Calculated band gap, maximum zone-centre phonon frequency without LO shift and effective hole mass are given for 10 crystals that contain phosphorus. The calculations were done with r2SCAN in the unnamed plane-wave code.

\begin{tabular}{lrrrr}
\hline
crystal & structure & band gap (eV) & max. phonon at Γ, no LO shift (cm⁻¹) & hole mass (mₑ) \\
\hline
GePN3 & Amm2 & 1.2 & 1117.48 & 0.85 \\
Al5Sb3P2 & R3m & 0.8 & 439.71 & 0.26 \\
Al2GaP3 & P3m1 & 1.9 & 450.74 & 0.31 \\
GaB2P3 & P3m1 & 0.3 & 765.56 & 0.28 \\
Al5InP6 & P3m1 & 1.7 & 479.34 & 0.41 \\
Ga6Sb5P & Pmm2 & 0.3 & 337.94 & 0.07 \\
Ba2SbPO6 & Fm-3m & 2.2 & 694.74 & 0.92 \\
In3AsP2 & P-4m2 & 0.7 & 326.22 & 0.13 \\
Al7Sb2As2P3 & R3m & 0.5 & 458.56 & 0.31 \\
MgCdSn2P4 & I-4 & 1.3 & 362.80 & 0.27 \\
\hline
\end{tabular}

The band gap and the effective hole mass tend to rise together. A larger band gap is mostly found with a larger effective hole mass. One exception is Al2GaP3 compared with GePN3: Al2GaP3 has the larger band gap of the two (1.9 eV against 1.2 eV), yet its effective hole mass is smaller (0.31 mₑ against 0.85 mₑ). It cannot be concluded from calculations of this kind that every crystal listed can be made. Some of them exist only on paper.